Crystals of space group C2/m and their maximum atomic spin moments

For this table we took 11 crystals of space group C2/m and ran r2SCAN calculations in VASP to get their maximum atomic spin moments. The structures we used had already been relaxed with PBE+U, a different method from the one used here. The mean atomic mass in the table was not a calculated result. It followed directly from the formula.

```
crystal      max. spin moment of an atom (μB)  mean atomic mass (u)
KCrW2O8                                  2.83                 48.90
KNaMn4O9                                 2.97                 28.39
Cs2V2O3F2                                1.75                 50.41
K2Ti4Mn2O13                              2.83                 27.98
KHf2NiF11                                1.80                 44.25
MnRuO4                                   4.35                 36.67
MgV2F10                                  0.96                 24.32
KZr2CoF11                                2.80                 32.63
Na2VCoF7                                 2.77                 26.26
Zr2CdFe2F14                              3.71                 35.40
Ca2Ti4V2O13                              1.81                 27.69
```

Knowing the maximum atomic spin moment of a crystal in this set told us little about its mean atomic mass. Looking down the maximum atomic spin moment column, MnRuO4 came out on top with 4.35 μB, while MgV2F10 was at the other end with 0.96 μB.